Values of effective hole mass, effective electron mass and minimum direct gap for 6 crystals that contain hafnium. They were calculated in GPAW with GLLB-SC. The crystal structures come from an earlier relaxation with PBE+D3(BJ). Mean atomic mass comes from the formula alone, not from the calculations.

```
crystal    structure  hole mass (mₑ)  mean atomic mass (u)  electron mass (mₑ)  minimum direct gap (eV)
HfSnSe4        P-3m1            0.57                 102.2               0.392                    1.521
HfS3          P2_1/m            0.71                  68.7               0.649                    2.069
Hf3Se2S4        P3m1            0.36                  91.3               0.580                    2.162
ZrHfS4         P-3m1            0.73                  66.3               0.658                    2.476
ZrHfSn2S8       P3m1            0.92                  63.6               0.650                    2.556
HfSn4S10       P-3m1            1.23                  64.9               0.549                    2.559
```

Mean atomic mass and effective hole mass tend to move in opposite directions. Where the mean atomic mass is higher, the effective hole mass is mostly smaller. HfSnSe4 goes against this: its mean atomic mass is higher than that of Hf3Se2S4 (102.2 u against 91.3 u), yet its effective hole mass is larger (0.57 mₑ against 0.36 mₑ).

Crystals that contain tin number 3. On average their effective hole mass is 0.91 mₑ. For the remaining crystals it is 0.60 mₑ. Effective hole mass ranges from 0.36 mₑ for Hf3Se2S4 to 1.23 mₑ for HfSn4S10.